Below you will find 11 crystals of space group Pmmm, together with their minimum optical phonon frequency and transverse speed of sound. These numbers were calculated using UPET and PET-OMat-S. Unlike the other columns, the mean atomic mass is simply worked out from the formula of each crystal.

```
crystal      min. optical phonon at Γ (cm⁻¹)  transverse speed of sound (km/s)  mean atomic mass (u)
Ta2AlCu                                 66.8                              2.15                 113.1
FePd3                                   90.4                              2.27                  93.8
MnFeNi5Pt                              117.2                              2.96                  74.9
Ti2ZnSn                                106.0                              2.79                  70.0
Fe2CoPd                                134.5                              2.34                  69.3
MnFe2Co2Ni7                            109.7                              3.21                  57.9
Fe3Co3Ni2                              136.4                              2.76                  57.7
AlNiCu                                  88.1                              2.92                  49.7
Al4NiCu2Ru                             107.6                              3.26                  49.3
HfV3O8                                  35.0                              4.26                  38.3
Cr3FeC4                                109.0                              5.10                  32.5
```

In most cases, a crystal whose transverse speed of sound is higher has a lower mean atomic mass. Not every pair follows this. The mean atomic mass of MnFeNi5Pt (74.9 u) is higher than that of Fe3Co3Ni2 (57.7 u), even though MnFeNi5Pt has a higher transverse speed of sound, 2.96 km/s against 2.76 km/s.

MnFe2Co2Ni7 and AlNiCu form another exception: MnFe2Co2Ni7 has the higher transverse speed of sound (3.21 km/s against 2.92 km/s), yet its mean atomic mass of 57.9 u is higher than that of AlNiCu, which is 49.7 u. The highest transverse speed of sound in this table is that of Cr3FeC4, 5.10 km/s, while the lowest is that of Ta2AlCu, 2.15 km/s.